For 10 crystals of space group P6_3/mmc, the table gives the density and volume per atom as obtained from BLYP calculations carried out with VASP. The column with the mean atomic mass is taken from the formula of each crystal rather than computed.

| crystal | mean atomic mass (u) | density (g/cm³) | volume per atom (Å³) |
|---|---|---|---|
| B | 10.81 | 2.24 | 8.0 |
| Re | 186.21 | 19.92 | 15.5 |
| Ir | 192.22 | 20.70 | 15.4 |
| W | 183.84 | 17.77 | 17.2 |
| Ca | 40.08 | 1.55 | 42.8 |
| Hf | 178.49 | 12.75 | 23.2 |
| RbNiCl3 | 50.10 | 2.98 | 27.9 |
| Cr | 52.00 | 7.01 | 12.3 |
| Sn | 118.71 | 6.41 | 30.8 |
| Fe | 55.84 | 8.68 | 10.7 |

There is a general tendency in the table for the density to be higher when the mean atomic mass is higher. Ca and B show that the rule can fail. The mean atomic mass is higher for Ca (40.08 u) than for B (10.81 u), whereas the density is lower for Ca (1.55 g/cm³) than for B (2.24 g/cm³).

For Ca the mean atomic mass is the larger, yet its density is the lower. This follows from the room its atoms occupy, with a volume per atom of 42.8 Å³ compared with 8.0 Å³ for B. Dividing mass by volume, the larger volume outweighs the larger mass. The highest density in the table belongs to Ir (20.70 g/cm³), the lowest to Ca (1.55 g/cm³).